Here are 14 crystals of three elements, each with its net spin moment per atom and formation energy. None of these numbers is measured. They come from PBE calculations that I ran in VASP 6.6.1.

| crystal | net moment per atom (μB) | formation energy (eV/atom) |
|---|---|---|
| La2Fe3C6 (Cmmm) | 0.19 | 0.19 |
| CoCuAg2 (P-6m2) | 0.43 | 0.29 |
| MnInO3 (P6_3/mmc) | 0.79 | -1.63 |
| Ca5ZnNi2 (I4/mcm) | 0.00 | -0.16 |
| Hf3Cr2In3 (P6_3/mcm) | 0.00 | 0.08 |
| CrMo2B2 (P4/mbm) | 0.00 | -0.46 |
| V3Mn3B (Fd-3m) | 0.28 | -0.15 |
| Y3Ga8Ni3 (Cm) | 0.00 | -0.57 |
| Fe3Co3Pt2 (P-4m2) | 1.77 | -0.10 |
| CrRe11B4 (Amm2) | 0.00 | -0.20 |
| Ti2Mn3Si3 (Ima2) | 0.18 | -0.52 |
| CoW2C2 (P4/mbm) | 0.00 | 0.54 |
| YAlFe (Amm2) | 0.00 | -0.30 |
| Co7As2P5 (Cmc2_1) | 0.00 | -0.45 |

The formation energy tells me little about the net spin moment per atom here. The two do not seem to be related in any clear way. Of all the crystals in the table, CoW2C2 has the highest formation energy, 0.54 eV/atom. The lowest formation energy, -1.63 eV/atom, belongs to MnInO3.